The following table gives calculated band gap and net spin moment per atom for 9 crystals that contain tin. The calculations used PBE+U and were carried out in GPAW. The structures used here were first relaxed with PBEsol. The tabulated values were then calculated on those fixed structures. The mean atomic mass in the table is not a calculated result. It follows directly from the formula.

```
crystal            band gap (eV)  net moment per atom (μB)  mean atomic mass (u)
GaCuSn2O6 (Pmm2)           0.000                      0.02                    47
Fe2SnPbO6 (Fm-3m)          0.000                      0.82                    53
Cu2GeSnO6 (R3)             0.000                      0.20                    41
InCuSn2O6 (Pmm2)           0.000                      0.02                    51
MnSnO3 (R-3)               0.827                      1.00                    44
Co2WSnO7 (Cm)              1.494                      0.55                    48
VSn3O8 (P2)                1.555                      0.08                    45
BaFe2SnO6 (R3)             1.758                      0.00                    46
VSnO4 (Cmmm)               1.941                      0.17                    39
```

The net spin moment per atom spans a range from 0.00 μB for BaFe2SnO6 up to 1.00 μB for MnSnO3. There is no clear connection here between band gap and net spin moment per atom. The 3 crystals that contain copper have a mean net spin moment per atom of 0.08 μB. The others average 0.44 μB.